Table of minimum direct gap, density and effective hole mass for crystals that contain gallium

We calculated the minimum direct gap, density and effective hole mass of 10 crystals that contain gallium with r2SCAN+D3(BJ), using VASP 6.6.1, and collected the results in the table below. We list the mean atomic mass for reference. It is taken from the formula rather than computed.

| crystal | minimum direct gap (eV) | density (g/cm³) | mean atomic mass (u) | hole mass (mₑ) |
|---|---|---|---|---|
| GaIn7Te4Se4 (Pm) | 0.492 | 5.49 | 106.23 | 0.182 |
| Ga3In3Te2Se4 (Cm) | 0.904 | 5.31 | 93.73 | 0.273 |
| GaInSe2 (P-3m1) | 0.940 | 5.26 | 85.62 | 0.255 |
| Ga2TeSe (Cm) | 1.414 | 5.23 | 86.50 | 0.444 |
| Ga7InSe8 (P3m1) | 1.256 | 5.11 | 77.17 | 0.318 |
| Ga3InSe3S (P3m1) | 1.120 | 4.94 | 74.12 | 0.336 |
| Ga2TeS (R3m) | 0.983 | 4.80 | 74.78 | 0.425 |
| GaInS2 (P6_3mc) | 1.501 | 4.33 | 62.17 | 0.401 |
| GaS (P-6m2) | 2.256 | 3.94 | 50.89 | 0.476 |
| GaB3PN3 (P3m1) | 0.778 | 2.78 | 21.89 | 0.556 |

The largest effective hole mass in the table belongs to GaB3PN3 (0.556 mₑ), and the smallest to GaIn7Te4Se4 (0.182 mₑ). Crystals with a higher density tend to have a smaller effective hole mass, though not in every case. One exception is Ga2TeSe compared with Ga3InSe3S: Ga2TeSe has the higher density of the two (5.23 g/cm³ against 4.94 g/cm³), yet its effective hole mass is larger (0.444 mₑ against 0.336 mₑ).